Calculations with PBEsol in VASP gave the work function, density of states near the Fermi level and mean nearest-neighbour distance of 14 films that contain gold, which are listed in the table.

```
crystal	crystal structure	film	work function (eV)	DOS within 0.2 eV of the Fermi level (states/eV per atom)	mean nearest-neighbour distance (Å)
Ni3Au2(111)	–	10 Å, Au at the surface	5.1	1.220	2.4377
CuAuTe(010)	Cmcm	8.9 Å	4.3	0.348	2.5537
LiAu(0001)	–	10 Å, Au at the surface	4.6	0.338	2.5837
AlAgAu(11-20)	R3m	7.4 Å	4.5	0.305	2.5869
NiAuSn(001)	–	12 Å, Sn at the surface	4.5	0.680	2.6513
Li2AuSn(110)	F-43m	9.1 Å	4.1	0.349	2.6828
CuAuSn(001)	–	13 Å, Sn at the surface	4.6	0.409	2.7017
ZnAg2Au3(11-20)	–	9 Å, Zn at the surface	4.6	0.291	2.7152
AuSb2(001)	Pa-3	13.3 Å	4.5	0.392	2.7271
In4AuPt(110)	–	9 Å, Pt at the surface	4.3	0.460	2.7353
Mg3Au(0001)	–	8 Å, Mg at the surface	3.3	0.380	2.7526
Au5Pd3Pt2(001)	–	12 Å, Pt at the surface	5.7	0.879	2.7828
Cd2Au3(001)	C2/m	14.2 Å	4.5	0.258	2.7996
InAu2SnBi2(11-20)	R3m	9.4 Å	4.3	0.515	2.8642
```

No clear relation between the density of states near the Fermi level and the work function appeared in this table. Ni3Au2(111) had the highest density of states near the Fermi level, at 1.220 states/eV per atom, and Cd2Au3(001) the lowest, at 0.258 states/eV per atom.